**Computed longitudinal speed of sound and mean nearest-neighbour distance for a set of crystals of space group Cm**

For 12 crystals of space group Cm, the longitudinal speed of sound and mean nearest-neighbour distance were calculated with PET-MAD-S 1.6 using UPET 0.3.1, and the results are given below. The ability to make all of these crystals is not demonstrated by the calculations. Some exist only on paper.

| crystal | longitudinal speed of sound (km/s) | mean nearest-neighbour distance (Å) |
|---|---|---|
| Hg4TeSe3 | 2.698 | 2.7008 |
| In6SbAs3P2 | 4.128 | 2.6082 |
| AlGa5As3P3 | 5.406 | 2.3865 |
| HfNbN2 | 6.043 | 2.2028 |
| Ta5NbN6 | 6.189 | 2.0756 |
| Al2PN | 9.136 | 2.0265 |
| InB5N6 | 10.317 | 1.5347 |
| TaNbSbAs | 4.978 | 2.6595 |
| Zn3HgTe2Se2 | 3.534 | 2.5637 |
| AlGaSbAs | 4.689 | 2.5152 |
| Sc5InN6 | 7.508 | 2.1408 |
| NbW2SiGe5 | 5.789 | 2.6753 |

The mean nearest-neighbour distance ranges from 1.5347 Å for InB5N6 to 2.7008 Å for Hg4TeSe3. In general, a larger mean nearest-neighbour distance goes with a lower longitudinal speed of sound in this table, although the relation does not hold for every pair. Against this tendency, the longitudinal speed of sound of NbW2SiGe5 (5.789 km/s) is higher than that of Zn3HgTe2Se2 (3.534 km/s), even though the mean nearest-neighbour distance of NbW2SiGe5 (2.6753 Å) is larger than that of Zn3HgTe2Se2 (2.5637 Å).